This table gives calculated values of the band gap and density for 13 crystals that contain cadmium, obtained with PBE in VASP. The mean atomic mass follows from the formula of each crystal and therefore does not depend on the calculations.

| crystal | structure | mean atomic mass (u) | band gap (eV) | density (g/cm³) |
|---|---|---|---|---|
| ZnCdC2O6 | R-3 | 29.8 | 3.1 | 4.5 |
| CdSi2PbO7 | C2 | 44.3 | 1.1 | 5.6 |
| Zn3CdO4 | P-43m | 46.6 | 0.3 | 5.7 |
| Mg3Zn4CdTe8 | Pm | 91.7 | 1.2 | 4.7 |
| Li3Cd3Ag6Sn4 | Cm | 92.5 | 0.0 | 7.7 |
| Mg3CdO4 | P-4m2 | 31.2 | 1.7 | 3.9 |
| CdAg2 | cubic Laves | 109.4 | 0.0 | 9.0 |
| Lu2CdS4 | spinel | 84.4 | 1.2 | 5.7 |
| Mg3Cd4Te6Se | R3m | 97.7 | 0.7 | 4.7 |
| CaCd2PbO4 | P4/mmm | 67.0 | 0.0 | 7.0 |
| BeCd2 | Amm2 | 77.9 | 0.0 | 6.7 |
| CaCdSn2O6 | R3 | 48.6 | 1.8 | 5.9 |
| CdHgAsBr | R3m | 117.0 | 0.0 | 5.9 |

There is a general tendency for the band gap to be smaller where the density is higher. Compare CaCdSn2O6 (density 5.9 g/cm³, band gap 1.8 eV) with Mg3Cd4Te6Se (density 4.7 g/cm³, band gap 0.7 eV). The density is higher for CaCdSn2O6, but the band gap is larger, contrary to the tendency. Of the crystals in the table, 3 contain magnesium. Their mean density is 4.4 g/cm³, against 6.4 g/cm³ for the remaining crystals.